Calculated density of states near the Fermi level and Fermi velocity of crystals of the CsCl type

The table below lists the density of states near the Fermi level and Fermi velocity of 8 crystals of the CsCl type, as I calculated them with rSCAN in GPAW. I had relaxed the crystal structures with PBEsol before these calculations. The mean atomic mass is listed for reference and follows from the formula alone.

| crystal | mean atomic mass (u) | DOS within 0.2 eV of the Fermi level (states/eV per atom) | mean Fermi velocity (×10⁵ m/s) |
|---|---|---|---|
| CePt | 167.60 | 2.6 | 1.96 |
| MnFe | 55.39 | 1.0 | 3.75 |
| TiPd | 77.14 | 1.4 | 3.83 |
| CoPd | 82.68 | 0.8 | 4.25 |
| TiCo | 53.40 | 0.6 | 4.33 |
| CaCd | 76.24 | 0.6 | 7.87 |
| ZnAg | 86.62 | 0.2 | 14.74 |
| AlGa | 48.35 | 0.4 | 17.32 |

Where the Fermi velocity is higher, the density of states near the Fermi level tends to be lower. I note TiPd and MnFe as one departure from the rule. The Fermi velocity of TiPd (3.83 ×10⁵ m/s) is higher than that of MnFe (3.75 ×10⁵ m/s), and still its density of states near the Fermi level, 1.4 states/eV per atom, is higher than 1.0 states/eV per atom. Of the crystals listed, AlGa has the highest Fermi velocity (17.32 ×10⁵ m/s) and CePt the lowest Fermi velocity (1.96 ×10⁵ m/s).